### Aluminium vacancies in crystals that contain oxygen: outward shift of the neighbours, maximum atomic spin moment, maximum shift of a host atom and maximum gap near the Fermi level

Below, 19 aluminium vacancies in crystals that contain oxygen are compared by their outward shift of the neighbours, maximum atomic spin moment, maximum shift of a host atom and maximum gap near the Fermi level. Every entry is a calculated result, obtained with r2SCAN in VASP 6.6.1.

| crystal | crystal structure | defect | mean outward shift of neighbours (Å) | max. spin moment of an atom (μB) | max. shift of a host atom (Å) | max. gap near the Fermi level (eV) |
|---|---|---|---|---|---|---|
| Y2ScAlO6 | R-3 | Al vacancy, cell of 39 atoms | 0.15 | 0.315 | 0.547 | 4.3 |
| ScAl2InO6 | R3 | Al vacancy (site 1 of 2), cell of 39 atoms | 0.18 | 0.509 | 0.359 | 3.4 |
| Al2O3 | R3m | Al vacancy (5-fold site), cell of 34 atoms | 0.06 | 0.520 | 0.259 | 4.2 |
| ScAlO3 | R32 | Al vacancy, cell of 39 atoms | 0.24 | 0.591 | 0.340 | 4.3 |
| Al2SiO5 | P-1 | Al vacancy (site 4 of 4), cell of 31 atoms | 0.14 | 0.601 | 0.201 | 5.5 |
| TaNb3Al4O16 | Immm | Al vacancy (site 2 of 2), cell of 23 atoms | 0.22 | 0.466 | 0.355 | 1.8 |
| AlGaO3 | R32 | Al vacancy, cell of 39 atoms | 0.18 | 0.522 | 0.251 | 4.2 |
| Al2CO | P-6m2 | Al vacancy (next to 3 C and 2 O), cell of 31 atoms | 0.11 | 0.153 | 0.187 | 1.0 |
| LaAlO3 | I4/mcm | Al vacancy, cell of 39 atoms | 0.12 | 0.222 | 0.165 | 4.0 |
| ZnAlGaO4 | Imma | Al vacancy, cell of 27 atoms | 0.22 | 0.412 | 0.253 | 2.7 |
| LuAl3O6 | R3 | Al vacancy (site 1 of 3), cell of 39 atoms | 0.20 | 0.478 | 0.466 | 5.2 |
| LaYAl2O6 | Imm2 | Al vacancy, cell of 39 atoms | 0.12 | 0.471 | 0.234 | 4.3 |
| AlGa2InO6 | R3 | Al vacancy, cell of 39 atoms | 0.21 | 0.525 | 0.300 | 2.7 |
| Al3GaO6 | R3 | Al vacancy (site 1 of 3), cell of 39 atoms | 0.17 | 0.508 | 0.372 | 4.7 |
| HfTiAl4O10 | Amm2 | Al vacancy (site 1 of 2), cell of 47 atoms | 0.17 | 0.645 | 0.276 | 2.0 |
| Al4GeO8 | C2/m | Al vacancy (4-fold site), cell of 25 atoms | 0.15 | 0.680 | 0.270 | 3.5 |
| Sc3Al3WO12 | R3 | Al vacancy, cell of 37 atoms | 0.38 | 0.666 | 0.865 | 1.6 |
| Al2SnPbO6 | R3 | Al vacancy (site 2 of 2), cell of 39 atoms | 0.21 | 0.080 | 0.547 | 1.2 |
| ScAl2GaO6 | R3 | Al vacancy (site 1 of 2), cell of 39 atoms | 0.18 | 0.507 | 0.263 | 4.7 |

In this table, the maximum gap near the Fermi level and the maximum atomic spin moment show no clear relation. The maximum atomic spin moment ranges from 0.080 μB for the Al vacancy in Al2SnPbO6 to 0.680 μB for the Al vacancy in Al4GeO8.